**Formation energy, effective electron mass and mean nearest-neighbour distance of crystals that contain aluminium**

The table below lists the formation energy, effective electron mass and mean nearest-neighbour distance of 18 crystals that contain aluminium. All values were calculated with r2SCAN using VASP.

```
crystal,formation energy (eV/atom),electron mass (mₑ),mean nearest-neighbour distance (Å)
YScAlN3 (Pm),-1.6968,0.354,2.14
Al5InSbAs3P2 (Cm),-0.5204,0.331,2.44
Al2In2SbAs3 (Pm),-0.4162,0.073,2.53
Al5BAs6 (P3m1),-0.4133,0.118,2.36
BaSrTaAlO6 (F-43m),-3.3685,0.884,2.12
La3Al4BiO12 (Im-3m),-3.3277,1.181,2.04
HfAlGaMoO8 (Cm),-2.7369,2.007,1.85
YSc2Al2N5 (R3m),-1.7163,0.333,2.19
Mg3Zn3Al4N8 (C2),-0.9132,0.245,1.94
AlCuTeS (P-4),-0.6478,0.202,2.41
Al3InO6 (R3),-2.9360,0.390,1.89
Sc2AlIn2N5 (R-3m),-1.0774,0.482,2.23
Hf2Al3C2N3 (Imm2),-1.1052,0.370,2.11
AlGa4As3P2 (Cm),-0.5159,0.319,2.39
Al3GaCd2S8 (C2),-1.0892,0.270,2.30
Al4SbAs2P (Pm),-0.5145,0.239,2.44
Al3AsP2 (P3m1),-0.7018,0.324,2.38
Sc2AlInN4 (P2/m),-1.3409,0.530,2.18
```

Crystals with a higher formation energy tend to have a smaller effective electron mass. The tendency is not without exceptions. Compare Sc2AlIn2N5 with YSc2Al2N5: the formation energy of Sc2AlIn2N5, -1.0774 eV/atom, is higher than the -1.7163 eV/atom of YSc2Al2N5, and yet the effective electron mass of Sc2AlIn2N5, 0.482 mₑ, is larger than that of YSc2Al2N5, 0.333 mₑ. The tendency does not hold for Al5InSbAs3P2 and Mg3Zn3Al4N8 either. Of the two, Al5InSbAs3P2 has the higher formation energy, -0.5204 eV/atom against -0.9132 eV/atom for Mg3Zn3Al4N8, while its effective electron mass, 0.331 mₑ, is larger than the 0.245 mₑ found for Mg3Zn3Al4N8. The 4 crystals that contain oxygen have a mean formation energy of -3.0923 eV/atom, while the others average -0.9049 eV/atom.